# On the band gaps of crystals that contain oxygen

For 11 crystals that contain oxygen, the band gaps were computed with GPAW with local orbitals using PBEsol. The values are collected in the table below. Geometries were taken from an earlier relaxation with r2SCAN. The mean atomic mass is not a calculated result. It follows directly from the chemical formula.

| crystal | mean atomic mass (u) | band gap (eV) |
|---|---|---|
| SiO2 (C222_1) | 20.03 | 6.368 |
| HfSi3O8 (Immm) | 32.56 | 3.331 |
| Ca2TaBiO6 (Amm2) | 56.61 | 3.256 |
| KAs4BrO6 (P6/mmm) | 42.89 | 2.768 |
| BiVO4 (I4_1/a) | 53.99 | 2.021 |
| Sn2OF5 (C2/m) | 43.55 | 1.894 |
| Ca2ZnO3 (P-6m2) | 32.26 | 1.429 |
| ZnCd2O3 (P-6m2) | 56.37 | 0.000 |
| ReW2O9 (P-3m1) | 58.16 | 0.000 |
| TaRuO4 (Pmmm) | 57.67 | 0.000 |
| ReO3 (ReO3 type) | 58.55 | 0.000 |

Crystals with a larger band gap tend to have a lower mean atomic mass. The tendency is not without exceptions. Thus Ca2TaBiO6 has a larger band gap than Ca2ZnO3 (3.256 eV against 1.429 eV), yet its mean atomic mass is higher: 56.61 u compared with 32.26 u.